### Screening of point defects in crystals that contain potassium by maximum gap near the Fermi level and maximum atomic spin moment

This table brings together the maximum gap near the Fermi level and maximum atomic spin moment of 10 point defects in crystals that contain potassium. The numbers come from calculations with PBE in VASP.

| crystal | crystal structure | defect | max. gap near the Fermi level (eV) | max. spin moment of an atom (μB) |
|---|---|---|---|---|
| KCl | rock salt | K vacancy, cell of 31 atoms | 5.1 | 0.08 |
| KH3F4 | R-3c | F vacancy (next to 1 H), cell of 31 atoms | 4.5 | 0.38 |
| K6Si2O7 | P2_1/c | K vacancy (site 1 of 3), cell of 29 atoms | 3.6 | 0.10 |
| CsK3Br4 | Im-3m | 12.5% Se | 2.8 | 0.47 |
| K2HCl | R-3m | H vacancy, cell of 27 atoms | 2.4 | 0.01 |
| K2Te | antifluorite | K vacancy, cell of 23 atoms | 2.1 | 0.10 |
| KYS2 | R-3m | 12.5% As | 1.5 | 0.28 |
| KCrP2S7 | C2 | 4.76% As | 0.8 | 2.80 |
| KNiF3 | cubic perovskite | Co-doped, cell of 30 atoms | 0.8 | 2.54 |
| K2MnTe2 | Ibam | 25% Sb | 0.3 | 4.02 |

The maximum gap near the Fermi level and the maximum atomic spin moment pull in opposite directions. A larger maximum gap near the Fermi level usually means a smaller maximum atomic spin moment. An exception to this trend shows up with the F vacancy in KH3F4 and the H vacancy in K2HCl. Although the F vacancy in KH3F4 has the larger maximum gap near the Fermi level of the two (4.5 eV against 2.4 eV), its maximum atomic spin moment is larger, at 0.38 μB against 0.01 μB. Among these crystals, K2MnTe2 with 25% Sb has the largest maximum atomic spin moment, at 4.02 μB, while the H vacancy in K2HCl has the smallest maximum atomic spin moment, at 0.01 μB.